## Outward shift of the neighbours, density of states near the Fermi level and maximum shift of a host atom of point defects in crystals that contain nitrogen: calculated values

Calculated values of the outward shift of the neighbours, density of states near the Fermi level and maximum shift of a host atom are reported here for 10 point defects in crystals that contain nitrogen. All calculations were carried out in VASP 6.6.1 at the PBE level.

| crystal | crystal structure | defect | mean outward shift of neighbours (Å) | DOS within 0.4 eV of the Fermi level (states/eV per atom) | max. shift of a host atom (Å) |
|---|---|---|---|---|---|
| HfTaN2 | P-6m2 | Hf-on-Ta antisite, cell of 36 atoms | 0.03 | 0.3 | 0.04 |
| Ti4CN3 | Cmmm | N vacancy (site 1 of 2), cell of 31 atoms | 0.07 | 0.4 | 0.08 |
| WMoN2 | P3m1 | W vacancy, cell of 35 atoms | 0.06 | 0.6 | 0.29 |
| TaW2N3 | P-6m2 | N vacancy (next to 6 W), cell of 23 atoms | −0.03 | 0.3 | 0.06 |
| TaMoN2 | P-3m1 | Ta-on-Mo antisite, cell of 36 atoms | 0.00 | 0.4 | 0.03 |
| Zr3AlN | Cmcm | Al-on-Zr antisite (15-fold site), cell of 30 atoms | 0.06 | 0.6 | 0.08 |
| HfTi2N3 | I4/mmm | N vacancy (next to 1 Hf and 5 Ti), cell of 29 atoms | 0.09 | 0.4 | 0.10 |
| ZrN | I4/mmm | Zr vacancy, +3% biaxial strain in the (001) plane, cell of 31 atoms | 0.09 | 0.3 | 0.12 |
| NbMoN2 | P-6m2 | Nb-on-Mo antisite, cell of 36 atoms | 0.01 | 0.4 | 0.01 |
| W3MoN4 | Cm | W vacancy (site 2 of 3), cell of 23 atoms | 0.07 | 0.4 | 0.13 |

A tendency is seen for the maximum shift of a host atom to rise with the outward shift of the neighbours: a larger outward shift of the neighbours mostly goes with a larger maximum shift of a host atom. An exception is found in the N vacancy in HfTi2N3 and the W vacancy in WMoN2: the outward shift of the neighbours of the N vacancy in HfTi2N3 is larger (0.09 Å against 0.06 Å), yet its maximum shift of a host atom is smaller (0.10 Å against 0.29 Å). A deviation of the same kind is observed for the Nb-on-Mo antisite in NbMoN2 relative to the N vacancy in TaW2N3. The outward shift of the neighbours of the Nb-on-Mo antisite in NbMoN2 is larger, at 0.01 Å against −0.03 Å, but a smaller maximum shift of a host atom is obtained for it (0.01 Å against 0.06 Å).